**Calculated electron affinity and band gap of films with (110) faces**

The electron affinity and band gap of 11 films with (110) faces were calculated with HSE06+D3(BJ). The program was VASP. The results are in the table. All structures were first relaxed. This was done with PBE.

| crystal | crystal structure | film | electron affinity (eV) | band gap (eV) |
|---|---|---|---|---|
| KBH4(110) | F-43m | 4.7 Å | 1.09 | 6.6 |
| CsCl(110) | rock salt | 12.5 Å | 1.12 | 5.3 |
| CuCl(110) | zinc blende | 9.6 Å | 3.77 | 2.7 |
| SrTe(110) | rock salt | 9.5 Å | 2.25 | 2.5 |
| InSb(110) | zinc blende | 4.7 Å | 3.53 | 1.7 |
| LuN(110) | rock salt | 10.1 Å | 2.11 | 1.6 |
| Al5As3P2(110) | – | 10 Å, P at the surface | 4.42 | 1.5 |
| AlAs(110) | zinc blende | 10.1 Å | 4.35 | 1.5 |
| InAs(110) | zinc blende | 8.7 Å | 3.89 | 1.4 |
| HgSe(110) | zinc blende | 6.6 Å | 4.48 | 1.4 |
| Al5Sb2As3(110) | – | 10 Å, Sb at the surface | 4.31 | 0.9 |

There is a trend. A larger band gap tends to go with a smaller electron affinity. CuCl(110) has a larger band gap than LuN(110) (2.7 eV against 1.6 eV). Yet its electron affinity is larger: 3.77 eV against 2.11 eV. Compare Al5As3P2(110) and InAs(110) as well. The band gap is 1.5 eV for Al5As3P2(110) and 1.4 eV for InAs(110). The larger band gap thus belongs to Al5As3P2(110). Even so, the electron affinity of Al5As3P2(110) (4.42 eV) is larger than that of InAs(110) (3.89 eV). Take the 4 crystals that contain arsenic. Their electron affinity is 4.24 eV on average. The remaining crystals average 2.62 eV. HgSe(110) has the largest electron affinity in the table, 4.48 eV. The smallest electron affinity belongs to KBH4(110), with 1.09 eV.